Calculated with PET-OMat-S in UPET 0.3.1, the transverse speed of sound and minimum optical phonon frequency of 9 crystals that contain tellurium are collected in the table below.

```json
[
  {"crystal": "NaCrTeS4", "structure": "P2/m", "transverse speed of sound (km/s)": 2.4, "min. optical phonon at Γ (cm⁻¹)": 81.8},
  {"crystal": "PdPtTe2S2", "structure": "P2/m", "transverse speed of sound (km/s)": 1.8, "min. optical phonon at Γ (cm⁻¹)": 81.4},
  {"crystal": "Sc4Te", "structure": "P-42_1c", "transverse speed of sound (km/s)": 2.8, "min. optical phonon at Γ (cm⁻¹)": 65.5},
  {"crystal": "MnCrTe2", "structure": "P4/mmm", "transverse speed of sound (km/s)": 2.1, "min. optical phonon at Γ (cm⁻¹)": 44.9},
  {"crystal": "Fe2TeSe", "structure": "R-3m", "transverse speed of sound (km/s)": 2.4, "min. optical phonon at Γ (cm⁻¹)": 42.4},
  {"crystal": "Cr5NiTe6", "structure": "P-3m1", "transverse speed of sound (km/s)": 1.9, "min. optical phonon at Γ (cm⁻¹)": 37.8},
  {"crystal": "Zn3PbTe2SeS", "structure": "Cm", "transverse speed of sound (km/s)": 1.5, "min. optical phonon at Γ (cm⁻¹)": 34.7},
  {"crystal": "CoAuTe4", "structure": "P2_1/c", "transverse speed of sound (km/s)": 1.5, "min. optical phonon at Γ (cm⁻¹)": 29.6},
  {"crystal": "ZnCd3PbTe4Se", "structure": "C222", "transverse speed of sound (km/s)": 1.2, "min. optical phonon at Γ (cm⁻¹)": 18.3}
]
```

Crystals with a higher transverse speed of sound mostly have a higher minimum optical phonon frequency as well. An exception is Fe2TeSe against PdPtTe2S2: Fe2TeSe has the higher transverse speed of sound of the two (2.4 km/s against 1.8 km/s), yet its minimum optical phonon frequency of 42.4 cm⁻¹ is lower than that of PdPtTe2S2 (81.4 cm⁻¹). The highest minimum optical phonon frequency in the table belongs to NaCrTeS4 (81.8 cm⁻¹), the lowest to ZnCd3PbTe4Se (18.3 cm⁻¹).